### Table of maximum atomic spin moments for crystals that contain arsenic

I calculated the maximum atomic spin moments of 9 crystals that contain arsenic with SCAN, using VASP 6.6.1, and collected the results in the following table. For the geometry, structures that had previously been relaxed with PBEsol were used. The column with the mean atomic mass was added from the formulas and was not an output of the calculations.

| crystal | structure | max. spin moment of an atom (μB) | mean atomic mass (u) |
|---|---|---|---|
| BaMn2As2 | I4/mmm | 2.5 | 79 |
| FeAs | Pnma | 1.6 | 65 |
| MnCr2As3 | P-3m1 | 3.3 | 64 |
| MnCoAs4 | P2/m | 1.9 | 69 |
| MnCrAs2 | Pmc2_1 | 2.7 | 64 |
| TbAs | rock salt | 5.9 | 117 |
| KFe2As2 | I4/mmm | 1.5 | 60 |
| EuRh2As2 | I4/mmm | 6.6 | 102 |
| Eu2Rh4Si3As | Amm2 | 6.5 | 87 |

EuRh2As2 had the largest maximum atomic spin moment of all the crystals, 6.6 μB, whereas the maximum atomic spin moment of KFe2As2 was the smallest, 1.5 μB. I found that a larger maximum atomic spin moment usually went together with a higher mean atomic mass. This did not hold for MnCr2As3 and MnCoAs4. The maximum atomic spin moment of MnCr2As3 was larger, 3.3 μB against 1.9 μB, yet its mean atomic mass was lower, 64 u against 69 u. For the 4 crystals that contain manganese, the mean maximum atomic spin moment came to 2.6 μB, compared with 4.4 μB for all the others.